Calculations with PBE, run in Quantum ESPRESSO 7.5, provide the gap between filled and empty levels and defect formation energy of the 14 point defects in crystals that contain germanium in the table below.

\begin{tabular}{lrrrr}
\hline
crystal & crystal structure & defect & gap between filled and empty levels (eV) & defect formation energy (eV) \\
\hline
Mg2SiGeN4 & Pc & Mg vacancy (site 2 of 2), cell of 31 atoms & 0.000 & 6.09 \\
Ge & diamond & Ge interstitial, cell of 33 atoms & 0.000 & 3.32 \\
Si3Ge4Sn & R3m & Ge vacancy (site 8 of 8), cell of 47 atoms & 0.000 & 0.07 \\
PtRuSiGe & P2\_1 & Ru vacancy, cell of 31 atoms & 0.000 & 0.95 \\
In6PtGe2O9 & Fm-3m & O vacancy (14-fold site), cell of 35 atoms & 0.000 & 3.79 \\
ZrHfGe2O8 & I-4 & Cu interstitial, cell of 25 atoms & 0.000 & 5.62 \\
HfGeSn2O8 & Cmm2 & H interstitial, cell of 25 atoms & 0.000 & 0.98 \\
Si8GeSn & R3m & Cu interstitial, cell of 31 atoms & 0.000 & 1.38 \\
Ti3GeO8 & P2/m & O vacancy (site 4 of 4), cell of 47 atoms & 0.027 & 4.40 \\
SiGe3 & P-4m2 & Ge-on-Si antisite, cell of 32 atoms & 0.154 & 0.00 \\
SiGeSn2O8 & C2/m & Si-on-Sn antisite, cell of 36 atoms & 1.000 & -2.43 \\
Si2GeSnO8 & Cmmm & O vacancy (next to 1 O, 2 Si and 1 Sn), cell of 23 atoms & 2.342 & 3.44 \\
Ga4GeO8 & C2/m & O vacancy (next to 1 Ga and 2 Ge), cell of 25 atoms & 2.357 & 3.99 \\
Si2GeO6 & C2 & Ge-on-Si antisite, cell of 36 atoms & 4.328 & 3.63 \\
\hline
\end{tabular}

The lowest defect formation energy belongs to the Si-on-Sn antisite in SiGeSn2O8 (-2.43 eV), the highest defect formation energy to the Mg vacancy in Mg2SiGeN4 (6.09 eV). The data give no clear link between the gap between filled and empty levels and the defect formation energy. Crystals that contain tin, 5 in this table, reach a mean defect formation energy of 0.69 eV, while the others average 3.53 eV. Neutral defects are considered throughout, and the energies use the pure elements as the reservoir for exchanged atoms.